The density, volume per atom and formation energy given below for 13 crystals that contain tellurium come from calculations with MACE-MPA-0+D3(BJ) in MACE. Unlike the other columns, the mean atomic mass comes straight from the chemical formula and was not calculated.

```
crystal             mean atomic mass (u)  density (g/cm³)  volume per atom (Å³)  formation energy (eV/atom)
Al8Te3Se3S2 (P3m1)                    56              3.6                  26.0                     -0.5398
As4TeSe4O (Cm)                        76              5.4                  23.4                     -0.2082
Al2CdTe4 (spinel)                     97              5.6                  28.8                     -0.3518
In4TeSe2S (R3m)                       97              5.3                  30.4                     -0.4460
GePTe3 (R-3)                          97              5.8                  28.0                      0.0915
MoTeSe (R3m)                         101              7.6                  22.1                     -0.4684
Bi2Sb2Te3S3 (Cm)                     114              6.6                  28.8                     -0.2560
InSb3Te5Se (Cm)                      120              6.4                  30.9                     -0.1360
Bi4Te3O3 (R3m)                       127              8.7                  24.1                     -0.6380
BiSb3Te5Se (R3m)                     129              6.9                  31.2                     -0.2034
HgZnTe2 (P6_3mc)                     130              6.8                  31.8                     -0.2206
Bi4Te3Se2S (Pm)                      141              7.6                  30.9                     -0.3234
Bi3SbTe6 (Pm)                        151              7.5                  33.3                     -0.2253
```

The mean atomic mass and the density broadly rise together: a higher mean atomic mass usually comes with a higher density. A counterexample is HgZnTe2, whose mean atomic mass (130 u) is higher than that of MoTeSe (101 u) but whose density (6.8 g/cm³) is lower than the value for MoTeSe (7.6 g/cm³). Density is the mean atomic mass divided by the volume per atom, and this explains why HgZnTe2 is less dense than MoTeSe despite its heavier atoms: each atom takes up more room, 31.8 Å³ compared with 22.1 Å³. The highest density in the table belongs to Bi4Te3O3, at 8.7 g/cm³, while Al8Te3Se3S2 has the lowest, at 3.6 g/cm³.